### Calculated formation energy and mean nearest-neighbour distance of crystals of three elements

We calculated the formation energy and mean nearest-neighbour distance of 10 crystals of three elements at the PBEsol level with VASP 6.6.1. The values are listed in the table below. The mean atomic mass is fixed by the chemical formula and is therefore not a result of the calculations.

| crystal | formation energy (eV/atom) | mean nearest-neighbour distance (Å) | mean atomic mass (u) |
|---|---|---|---|
| Co2NiPt12 (I4/m) | -0.0310 | 2.688 | 167.8 |
| SiSn4Pb3 (Cm) | 0.2169 | 2.767 | 140.6 |
| KHgSb (P6_3mc) | -0.2897 | 3.020 | 120.5 |
| La2Ni2I (P-6m2) | -0.7866 | 2.816 | 104.4 |
| W3MoSe12 (P4mm) | 0.2203 | 2.343 | 99.7 |
| Ca2AuP (Heusler) | -0.9164 | 3.052 | 77.0 |
| NbGa2Ni9 (P4/mmm) | -0.3578 | 2.494 | 63.4 |
| ZnCdO2 (P-6m2) | -1.1185 | 2.130 | 52.4 |
| GeSnO4 (P2_1/m) | -1.6651 | 1.929 | 42.6 |
| RbGa3C5 (Amm2) | 0.7709 | 1.790 | 39.4 |

- The values of mean nearest-neighbour distance span the interval between 1.790 Å, for RbGa3C5, and 3.052 Å, for Ca2AuP.
- As a rule, though not in every case, the mean nearest-neighbour distance is larger for crystals whose mean atomic mass is higher.
- A comparison of Co2NiPt12 and Ca2AuP runs against this tendency. Co2NiPt12 has the higher mean atomic mass of the two (167.8 u against 77.0 u), while its mean nearest-neighbour distance (2.688 Å) is smaller than that of Ca2AuP (3.052 Å).